Each row is one of 6 crystals of the WC type, and the columns give the elastic constant C44 and basal-plane phonon-limited resistivity at 300 K. The numbers are calculated, using PBEsol as implemented in the unnamed plane-wave code.

| crystal | C44 (GPa) | basal-plane phonon-limited resistivity at 300 K (μΩ cm) |
|---|---|---|
| MoC | 276.01 | 7.23 |
| CuIr | 62.85 | 17.22 |
| CuAg | 39.46 | 3.38 |
| NbP | 198.24 | 32.79 |
| WC | 321.88 | 11.08 |
| WP | 191.29 | 11.97 |

Sorting by basal-plane phonon-limited resistivity at 300 K tells you little about the elastic constant C44. The two don't follow each other in any obvious way in this set. The basal-plane phonon-limited resistivity at 300 K is highest for NbP (32.79 μΩ cm) and lowest for CuAg (3.38 μΩ cm).